## Table of formation energy and mean nearest-neighbour distance for crystals of space group R-3m

Values of formation energy and mean nearest-neighbour distance are given for 18 crystals of space group R-3m. All were calculated with PET-MAD-S 1.6 in UPET.

| crystal | formation energy (eV/atom) | mean nearest-neighbour distance (Å) |
|---|---|---|
| BaSrBr2F2 | −3.177 | 2.855 |
| NaTlF2 | −2.372 | 2.460 |
| KYS2 | −2.239 | 2.873 |
| YSc4N5 | −2.146 | 2.274 |
| Ti2N | −1.432 | 2.076 |
| Mg5Te3Se2 | −1.155 | 2.856 |
| TaNb6N7 | −1.119 | 2.191 |
| ZrTa3C4 | −0.830 | 2.251 |
| Li2Ga4PtRh | −0.628 | 2.601 |
| SnPb6Te7 | −0.492 | 3.257 |
| K2NaAu3Sb2 | −0.456 | 3.016 |
| CaGa2 | −0.429 | 2.655 |
| CaSi2 | −0.421 | 2.609 |
| PtTe | −0.390 | 2.614 |
| Ga2TeS | −0.291 | 2.739 |
| MgSiP2 | −0.269 | 2.488 |
| InCuTe2 | −0.181 | 2.864 |
| RuMoN2 | 0.241 | 2.148 |

In this set, the mean nearest-neighbour distance shows no clear dependence on the formation energy. The largest mean nearest-neighbour distance in the table belongs to SnPb6Te7 (3.257 Å), the smallest mean nearest-neighbour distance to Ti2N (2.076 Å).